Computed values of the density and volume per atom are given for 11 crystals that contain phosphorus. We used PBE within VASP.

| crystal | density (g/cm³) | volume per atom (Å³) |
|---|---|---|
| SbP3 (P3) | 1.95 | 45.66 |
| BP4 (P6/mmm) | 2.82 | 15.85 |
| BP2 (I4/mmm) | 2.84 | 14.16 |
| Al2P3 (P-4m2) | 2.90 | 16.84 |
| SnP2 (fluorite) | 4.45 | 22.46 |
| InP (wurtzite) | 4.58 | 26.44 |
| LaPSe4 (P4/mmm) | 4.99 | 26.93 |
| PTe (Fd-3m) | 5.99 | 21.98 |
| Mo3P4 (Pm-3m) | 6.09 | 16.03 |
| NbP (I4_1md) | 6.43 | 15.99 |
| TaCuP2 (R-3m) | 7.26 | 17.52 |

No systematic dependence of the volume per atom on the density appears in these data. The relation used is simple. Density equals the mean atomic mass divided by the volume per atom. In units of u and Å³, the result times 1.6605 is in g/cm³. The density spans from 1.95 g/cm³ for SbP3 to 7.26 g/cm³ for TaCuP2.